### Results for crystals that contain tin: volume per atom and density

The following table covers 13 crystals that contain tin. It shows their calculated volume per atom and density, obtained with PBEsol in VASP. One column needs no calculation at all. The mean atomic mass comes straight from the chemical formula.

```
crystal,structure,mean atomic mass (u),volume per atom (Å³),density (g/cm³)
AgPdPt4Sn2,R3m,154.00,16.41,15.6
FeNi6Sn,P4/mmm,65.84,11.53,9.5
Ni2Cu3Pd4Sn3,P3m1,90.82,14.50,10.4
HfSn3S8,I-42m,65.92,21.14,5.2
Ge3SnTe4,Cmmm,105.88,27.02,6.5
Si3Sn2,Imm2,64.33,25.25,4.2
InSnBr3,Pnma,94.65,31.60,5.0
Sr2HfSnO6,P4/mmm,56.84,13.58,7.0
SiSn,Cc,73.40,26.46,4.6
Y2Re4GeSnC2,Amm2,113.80,16.71,11.3
SiGeSn2Se8,P-1,80.83,24.40,5.5
Cs2GeSnBr6,P4/m,93.66,35.56,4.4
SiGeSn2,Pmm2,84.53,27.60,5.1
```

Cs2GeSnBr6 has the largest volume per atom in the table, 35.56 Å³. At the other end, FeNi6Sn has the smallest volume per atom, 11.53 Å³. For most crystals here, the density and the volume per atom change in opposite directions. A higher density usually comes with a smaller volume per atom. The tendency does not hold everywhere. Take AgPdPt4Sn2 and FeNi6Sn. The density of AgPdPt4Sn2 is 15.6 g/cm³ and that of FeNi6Sn is 9.5 g/cm³, so AgPdPt4Sn2 has the higher density. Even so, the volume per atom of AgPdPt4Sn2 is larger than that of FeNi6Sn, 16.41 Å³ compared with 11.53 Å³. Compare AgPdPt4Sn2 with FeNi6Sn. The atoms of AgPdPt4Sn2 occupy more space, but they are heavier on average: 154.00 u against 65.84 u. Since density is the mean atomic mass over the volume per atom, AgPdPt4Sn2 ends up denser.